Listed below are 16 crystals that contain sulfur together with their band gaps, as calculated in the unnamed plane-wave code at the PBEsol0 level. Note for reference: the atomic positions and cells were relaxed with PBEsol before these calculations were run. Unlike the other columns, the mean atomic mass is fixed by the formula and was not computed.

| crystal | structure | band gap (eV) | mean atomic mass (u) |
|---|---|---|---|
| NaNbS3 | R3c | 2.0 | 42.42 |
| NaS | P-62m | 2.6 | 27.52 |
| WPbS4 | I4_1/a | 2.0 | 86.55 |
| Li3PS4 | I-42m | 4.6 | 22.50 |
| Cd2HgSe2S | P3m1 | 1.2 | 102.57 |
| Cd4Hg2Se5S | P3m1 | 1.2 | 106.48 |
| Sr2VInS6 | Pmm2 | 1.2 | 53.34 |
| Na6SO5 | P3 | 3.6 | 20.83 |
| CuInS2 | I-42d | 1.7 | 60.62 |
| GaCuS2 | I-42d | 2.7 | 49.35 |
| InS | Pnnm | 2.1 | 73.44 |
| Cd2SeS | P3m1 | 2.2 | 83.96 |
| Na3S2O | P3 | 3.0 | 24.85 |
| Zn2SeS | P3m1 | 3.3 | 60.45 |
| Pb3Te2S | I4/mmm | 1.2 | 151.48 |
| Cd2HgS3 | P3m1 | 1.8 | 86.93 |

Of the crystals in the table, 3 contain mercury. Their band gap averages 1.4 eV, against 2.5 eV for the others. There is a tendency, rather than a strict rule, for a larger band gap to accompany a lower mean atomic mass. Compare WPbS4 with Sr2VInS6. The band gap is 2.0 eV for WPbS4 and 1.2 eV for Sr2VInS6, so WPbS4 has the larger band gap, but its mean atomic mass is higher: 86.55 u against 53.34 u.